Selected crystals of space group I-4m2 and their calculated band gaps

For 9 crystals of space group I-4m2, the band gaps given here were obtained from calculations with LDA, performed in ABINIT. The atomic positions and cell shapes were taken from earlier relaxations carried out with r2SCAN. The mean atomic mass requires no calculation of the crystal, since it is fixed by the chemical formula.

```json
[
  {"crystal": "Ga3B2N5", "band gap (eV)": 2.998, "mean atomic mass (u)": 30.08},
  {"crystal": "Al2InP3", "band gap (eV)": 1.456, "mean atomic mass (u)": 43.62},
  {"crystal": "YTaO4", "band gap (eV)": 2.501, "mean atomic mass (u)": 55.64},
  {"crystal": "Ga2CuAsS2", "band gap (eV)": 0.000, "mean atomic mass (u)": 57.01},
  {"crystal": "AlIn4P5", "band gap (eV)": 0.770, "mean atomic mass (u)": 64.11},
  {"crystal": "Ga2CuSbS2", "band gap (eV)": 0.000, "mean atomic mass (u)": 64.81},
  {"crystal": "Al2InAs3", "band gap (eV)": 0.829, "mean atomic mass (u)": 65.59},
  {"crystal": "Al2InSb3", "band gap (eV)": 0.548, "mean atomic mass (u)": 89.01},
  {"crystal": "AlIn4Sb5", "band gap (eV)": 0.000, "mean atomic mass (u)": 109.51}
]
```

Crystals with a larger band gap generally have a lower mean atomic mass, although the relation is not strict. One deviation concerns Al2InAs3 and Ga2CuAsS2. The band gap is larger for Al2InAs3, at 0.829 eV against 0.000 eV, but the mean atomic mass of Al2InAs3, 65.59 u, is higher than that of Ga2CuAsS2, 57.01 u. Another exception concerns Al2InSb3, whose band gap of 0.548 eV is larger than the 0.000 eV of Ga2CuSbS2, while its mean atomic mass of 89.01 u is nonetheless higher than the 64.81 u of Ga2CuSbS2. For the crystals Al2InP3 1.456 eV, Al2InAs3 0.829 eV, Al2InSb3 0.548 eV, related by substitution of one element down a group of the periodic table, each step brings a decrease in the band gap.